# Calculated Young's modulus, density and transverse speed of sound of crystals of space group Cmmm

Calculated Young's modulus, density and transverse speed of sound are tabulated for 12 crystals of space group Cmmm. Calculations were done with PBE in VASP.

```
crystal	Young's modulus (GPa)	density (g/cm³)	transverse speed of sound (km/s)
ZrW	130.9	12.3	1.973
Si3GeO8	432.7	4.7	6.179
Mg5ZnSe6	100.6	4.4	3.035
LiZr2InNi	96.0	6.5	2.393
Ir2RuWO8	241.4	9.9	3.009
ZnCdO2	65.0	5.7	2.021
MnGeO4	251.6	5.5	4.188
V4CN3	416.6	6.1	5.198
YAlIn2N4	229.4	6.8	3.639
Mg5ZnS6	124.6	3.0	4.129
Mg5ZnO6	263.2	4.0	5.175
Mg3ZnO4	244.5	4.3	4.785
```

A tendency is seen: as the transverse speed of sound rises, the Young's modulus mostly rises with it. Compare Mg5ZnS6 (transverse speed of sound 4.129 km/s, Young's modulus 124.6 GPa) with Ir2RuWO8 (transverse speed of sound 3.009 km/s, Young's modulus 241.4 GPa). Mg5ZnS6 has the higher transverse speed of sound, yet the lower Young's modulus.

Similar transverse speed of sound does not imply similar Young's modulus, as shown by V4CN3 (5.198 km/s, 416.6 GPa) and Mg5ZnO6 (5.175 km/s, 263.2 GPa). Down one group of the periodic table, with all else fixed, the Young's modulus decreases steadily: Mg5ZnO6 263.2 GPa, Mg5ZnS6 124.6 GPa, Mg5ZnSe6 100.6 GPa. Of all entries, Si3GeO8 has the highest Young's modulus (432.7 GPa) and ZnCdO2 the lowest (65.0 GPa).

Whether each of these crystals can be made is not shown by such calculations, and some are known only on paper.